# Band gap and ionisation energy of films with (010) faces

Table 1 lists the band gap and ionisation energy of 10 films with (010) faces, calculated at the PBE0@PBE level with GPAW 26.7.0. The crystal structures used here had previously been relaxed with PBEsol.

| crystal | crystal structure | film | band gap (eV) | ionisation energy (eV) |
|---|---|---|---|---|
| GaAlAs2(010) | Pmc2_1 | 13.8 Å | 2.54 | 5.8 |
| Ga3InP4(010) | Cm | 5.9 Å | 1.73 | 6.1 |
| SiGe(010) | Ama2 | 5.5 Å, H-capped | 3.33 | 6.0 |
| ZnCd3HgTe5(010) | Cm | 4.5 Å | 3.28 | 6.1 |
| GaPN2O(010) | Cm | 13.2 Å | 5.17 | 8.6 |
| YIn2N3(010) | Immm | 7.2 Å | 1.93 | 5.0 |
| BiSbTe2S(010) | Pm | 14.7 Å | 1.51 | 5.4 |
| ZnCdSe2(010) | Cm | 4.1 Å | 4.02 | 7.0 |
| LiAsSe2(010) | Cc | 5.4 Å | 2.44 | 6.2 |
| BaCSNCl(010) | P2_1/m | 9.2 Å | 5.95 | 6.8 |

With few exceptions, the band gap is larger where the ionisation energy is higher. Exceptions do occur. LiAsSe2(010) has a higher ionisation energy than SiGe(010) (6.2 eV against 6.0 eV), yet its band gap is smaller (2.44 eV against 3.33 eV).